Table of mean nearest-neighbour distance and density, crystals that contain silver

Calculated values (PBE, GPAW) of the mean nearest-neighbour distance and density are tabulated for 9 crystals that contain silver. The column of mean atomic mass was obtained from the formula alone.

```
crystal       structure  mean nearest-neighbour distance (Å)  density (g/cm³)  mean atomic mass (u)
AgSnF6              P-1                                 2.01            4.307                 42.57
ZnAg2SnS4         I-42m                                 2.44            4.659                 66.01
AlAg             P4/mmm                                 2.88            6.590                 67.43
ScAg          CsCl type                                 2.97            6.262                 76.41
In2CuAgSe2S2        P-4                                 2.46            5.131                 77.89
NiCu3Ag2Sn2          Pm                                 2.66            9.153                 87.81
CuAgIBr             R3m                                 2.60            5.266                 94.56
Ag6TeC            P-6m2                                 2.49            8.298                 98.35
InAg3              Cmmm                                 2.88            9.258                109.61
```

Mean nearest-neighbour distance: maximum for ScAg (2.97 Å), minimum for AgSnF6 (2.01 Å). As a rule, the mean nearest-neighbour distance rises with the density in this table. An exception is NiCu3Ag2Sn2: its density is higher than that of ScAg (9.153 g/cm³ against 6.262 g/cm³), yet its mean nearest-neighbour distance is smaller (2.66 Å against 2.97 Å).

The volumes from PBE usually exceed measured values slightly, which makes the densities slightly too low.